For each of 11 crystals of space group P4/mbm, the table gives the volume per atom and minimum direct gap, computed with PBE using the GPAW code.

```
crystal,volume per atom (Å³),minimum direct gap (eV)
RbAlF4,14.631,6.966
Rb2BrF,32.281,3.603
KSrI3,49.841,3.465
Rb2HCl,29.673,3.437
KBaI3,56.152,3.297
Sr2ZrSnO6,13.893,2.803
Sr2HfSnO6,13.855,2.783
LiNbO3,11.482,2.130
Sr2TiSnO6,12.921,1.996
NaNbO3,12.147,1.933
NaSbO3,11.922,1.536
```

No crystal in the table has a volume per atom above that of KBaI3, which comes to 56.152 Å³, and none falls below that of LiNbO3, at 11.482 Å³. On the whole, crystals with a larger volume per atom also have a larger minimum direct gap, though the rule is not strict.

The trend is not without exceptions. The volume per atom of KBaI3 is larger than that of RbAlF4, 56.152 Å³ compared with 14.631 Å³, but the minimum direct gap of KBaI3 is smaller: 3.297 eV against 6.966 eV. No single direction emerges for the volume per atom in Sr2TiSnO6 12.921 Å³, Sr2ZrSnO6 13.893 Å³, Sr2HfSnO6 13.855 Å³, even though only one element changes down a group. Among the 6 crystals that contain oxygen, the mean volume per atom comes to 12.703 Å³, whereas the other crystals average 36.516 Å³.